### Table of longitudinal speed of sound, shear modulus and density for crystals of space group R-3m

Calculations with PET-MAD-S 1.6 in UPET yield the longitudinal speed of sound, shear modulus and density of 14 crystals of space group R-3m, which the table collects.

| crystal | longitudinal speed of sound (km/s) | shear modulus (GPa) | density (g/cm³) |
|---|---|---|---|
| Cs2SnBr3Cl3 | 2.2 | 5.9 | 3.916 |
| LiAgCl2 | 3.8 | 14.4 | 3.995 |
| GaInBi2 | 2.8 | 16.2 | 8.813 |
| Cs2CdPbF6 | 3.7 | 21.2 | 5.804 |
| AlCd | 4.1 | 21.4 | 6.111 |
| GeSn4Te5 | 3.3 | 22.9 | 6.284 |
| KScTe2 | 3.6 | 24.2 | 4.339 |
| Pb5Te2S3 | 3.2 | 24.2 | 7.696 |
| CaPbF4 | 4.5 | 29.5 | 5.790 |
| Tl4C3 | 3.3 | 35.4 | 10.404 |
| Ga13C2 | 4.7 | 36.6 | 5.286 |
| NaLiCo2O4 | 7.3 | 92.4 | 5.094 |
| Ru2SiGe | 6.2 | 118.9 | 9.668 |
| Zr3Hf2N5 | 6.3 | 131.2 | 9.729 |

The shear modulus ranges from 5.9 GPa for Cs2SnBr3Cl3 to 131.2 GPa for Zr3Hf2N5. On the whole, a higher longitudinal speed of sound goes with a higher shear modulus. Compare LiAgCl2 and Pb5Te2S3: the first has the higher longitudinal speed of sound, 3.8 km/s against 3.2 km/s, but its shear modulus is lower, 14.4 GPa against 24.2 GPa.